# Point defects in crystals that contain lanthanum compared by gap between filled and empty levels and maximum atomic spin moment

The table lists the gap between filled and empty levels and maximum atomic spin moment of 7 point defects in crystals that contain lanthanum, calculated with HSE06 in VASP. Before these calculations, the crystal structures were relaxed with PBE.

```
crystal      crystal structure                                                               defect  gap between filled and empty levels (eV)  max. spin moment of an atom (μB)
LaCl3                   P6_3/m                                           Se-doped, cell of 24 atoms                                       1.9                             0.510
LaYO3                     P3m1                   16.7% Ti, −1.2% biaxial strain in the (0001) plane                                       1.8                             0.437
LaBiI6                       –                                  Bi vacancy, sheet, cell of 31 atoms                                       1.7                             0.334
Cs3La3Si2I4                 Cc                                           Hf-doped, cell of 24 atoms                                       0.6                             0.226
La2O3                    P-3m1                                           Ba-doped, cell of 30 atoms                                       0.0                             0.109
La5YO9                    P3m1                                                             6.67% Zr                                       0.0                             0.077
RbLaS2                    R-3m  S vacancy, −2% biaxial strain in the (0001) plane, cell of 27 atoms                                       0.3                             0.001
```

As a rule, the maximum atomic spin moment is larger where the gap between filled and empty levels is larger. Compare the S vacancy in RbLaS2 with Ba-doped La2O3: the gap between filled and empty levels is 0.3 eV for the S vacancy in RbLaS2 and 0.0 eV for Ba-doped La2O3, while the maximum atomic spin moment is 0.001 μB and 0.109 μB. So the crystal with the larger gap between filled and empty levels here has the smaller maximum atomic spin moment.